Each row below is one of 15 crystals of three elements, with its formation energy and minimum optical phonon frequency as calculated by SIESTA using WC.

```
crystal      structure  formation energy (eV/atom)  min. optical phonon at Γ (cm⁻¹)
ScNbB4          P6/mmm                      -0.988                            246.6
Mg3SO2           P-3m1                      -2.202                            177.6
MgHfN2        I4_1/amd                      -1.823                            130.1
LiInO           P4/mmm                      -1.191                             79.0
GaCuSe2          I-42d                      -0.410                             48.7
In2AsP             R3m                      -0.203                             45.8
Li2NbSe2         P-4m2                      -0.563                             70.2
Nb3V3Sn2           R32                      -0.105                             92.7
Li2CN2          I4/mmm                      -0.735                            286.4
In2SbAs            R3m                      -0.113                             36.0
KNaO      half-Heusler                      -1.190                            184.7
LiHg2Bi        Heusler                      -0.191                             65.6
CuAgSn2           Pnnm                       0.049                             18.4
AlIn3Sb4         P-43m                      -0.088                             37.2
Ag5Cl4F         I4/mmm                      -0.599                            -38.0
```

Among the crystals in the table, CuAgSn2 has the highest formation energy at 0.049 eV/atom, and Mg3SO2 has the lowest at -2.202 eV/atom. As a rule of thumb for this set, the higher the formation energy, the lower the minimum optical phonon frequency, with some exceptions. One exception is Nb3V3Sn2. Its formation energy is higher than that of Ag5Cl4F (-0.105 eV/atom against -0.599 eV/atom), yet its minimum optical phonon frequency is higher (92.7 cm⁻¹ against -38.0 cm⁻¹). If you split the table, the 3 crystals that contain oxygen come to a mean formation energy of -1.528 eV/atom, compared with -0.481 eV/atom for the rest.

The phonon frequencies are listed below. Any negative number here marks an imaginary frequency, which shows that the structure is unstable in this form.